Films with (110) faces that contain nitrogen compared by minimum direct gap and mean nearest-neighbour distance

Values of minimum direct gap and mean nearest-neighbour distance were computed with PBE in Quantum ESPRESSO for 17 films with (110) faces that contain nitrogen. They are listed below.

```
crystal         crystal structure                     film  minimum direct gap (eV)  mean nearest-neighbour distance (Å)
Al2InN3(110)               Cmc2_1                   14.7 Å                      1.6                                1.923
ScN(110)                rock salt                    6.4 Å                      1.1                                2.077
InN(110)              zinc blende                   14.3 Å                      0.3                                2.157
Y2Sc2InN5(110)             I4/mmm                    4.7 Å                      0.4                                2.213
YScN2(110)                 P4/mmm                    7.1 Å                      0.2                                2.273
ScAlN2(110)                P4/mmm                    8.7 Å                      1.4                                2.079
LaTaN2F2(110)              Cmc2_1                    7.5 Å                      2.7                                2.003
YN(110)                 rock salt                    3.5 Å                      0.8                                2.160
GaN(110)              zinc blende                    6.4 Å                      1.7                                1.906
YSc2In2N5(110)               C2/m                    9.4 Å                      0.7                                2.151
BN(110)               zinc blende                    7.7 Å                      3.1                                1.516
AlN(110)              zinc blende                    7.8 Å                      2.7                                1.853
MgHf2IN3(110)              P4/mmm                    6.7 Å                      0.5                                2.307
Ca3BN3(110)                P4/mmm                   10.1 Å                      0.8                                1.892
YSc2AlN4(110)                   –  10 Å, Al at the surface                      0.5                                2.132
NbN(110)                   I4_1md                    5.1 Å                      0.3                                2.122
YSc2InN4(110)                   –  10 Å, In at the surface                      0.5                                2.250
```

Of all crystals in the table, BN(110) has the largest minimum direct gap, at 3.1 eV. YScN2(110) has the smallest, at 0.2 eV. There is a tendency for the minimum direct gap to be smaller in crystals whose mean nearest-neighbour distance is larger. The trend is broken by YN(110) and NbN(110). With 2.160 Å, YN(110) has a larger mean nearest-neighbour distance than NbN(110) with 2.122 Å, but the minimum direct gap of YN(110) (0.8 eV) is larger than that of NbN(110) (0.3 eV). For the 6 crystals that contain yttrium, the mean minimum direct gap is 0.5 eV. The rest have a mean of 1.5 eV.